# Computed band gaps for a set of crystals of space group R3m

The following table gives 9 crystals of space group R3m together with their band gaps, as obtained from TASK calculations run in VASP 6.6.1. Keep in mind that a different method, HSE06+D3, was used to relax the crystal structures before these calculations were done. The mean atomic mass, by contrast, is not a result of the calculations. It can be found from the formula.

| crystal | mean atomic mass (u) | band gap (eV) |
|---|---|---|
| AgCN | 44.63 | 4.42 |
| InSe | 96.90 | 1.61 |
| MoSe2 | 84.63 | 1.29 |
| CuCN | 29.85 | 3.44 |
| SeCO | 35.66 | 5.31 |
| MoS2 | 53.36 | 1.28 |
| CSO | 20.02 | 6.07 |
| AuCN | 74.33 | 4.55 |
| Sb2TeSe2 | 105.81 | 0.76 |

As a rule, though not without exceptions, the crystals whose band gap is larger have a lower mean atomic mass. InSe and MoS2 are an example that does not fit. Although the band gap of InSe is larger (1.61 eV, versus 1.28 eV for MoS2), its mean atomic mass is higher (96.90 u, versus 53.36 u).